# Films with (001) faces: minimum direct gap, electron affinity and ionisation energy

This memo covers 10 films with (001) faces. Their minimum direct gap, electron affinity and ionisation energy were calculated with SIESTA using RPBE, and the results are tabulated below. The crystal structures were relaxed beforehand with PBE.

| crystal | crystal structure | film | minimum direct gap (eV) | electron affinity (eV) | ionisation energy (eV) |
|---|---|---|---|---|---|
| CaSe(001) | rock salt | 11.9 Å | 2.48 | 2.138 | 4.616 |
| HfSiO4(001) | I4_1/a | 5.3 Å | 4.58 | 2.686 | 7.142 |
| Sc2AlN3(001) | I4/mmm | 13.1 Å | 0.20 | 2.482 | 2.681 |
| MgTi2O5(001) | Cmcm | 15.2 Å | 2.55 | 3.554 | 5.697 |
| ScAlO3(001) | C2/m | 12.8 Å | 4.02 | 1.961 | 5.795 |
| ScTaO4(001) | P2/c | 7.7 Å | 3.00 | 3.185 | 6.181 |
| SrZrO3(001) | Pnma | 11.7 Å | 3.73 | 1.578 | 5.310 |
| Ag2Te(001) | P2_1/c | 7.7 Å | 0.76 | 3.612 | 4.255 |
| Ag2CO3(001) | P2_1/m | 5.0 Å | 1.89 | 3.974 | 5.553 |
| MoPbO4(001) | I4_1/a | 6.2 Å | 3.20 | 3.876 | 6.954 |

The data suggest that the minimum direct gap is generally larger for crystals with a higher ionisation energy. This does not hold for every pair. MgTi2O5(001) has the higher ionisation energy (5.697 eV against 5.310 eV for SrZrO3(001)), yet its minimum direct gap is smaller: 2.55 eV against 3.73 eV. Another departure from the trend is seen with MoPbO4(001) and ScAlO3(001). The ionisation energy of MoPbO4(001) is higher than that of ScAlO3(001) (6.954 eV against 5.795 eV), but the minimum direct gap of MoPbO4(001) is smaller, at 3.20 eV compared with 4.02 eV. Averaged over the 7 crystals that contain oxygen, the minimum direct gap is 3.28 eV. For the others the mean is 1.15 eV.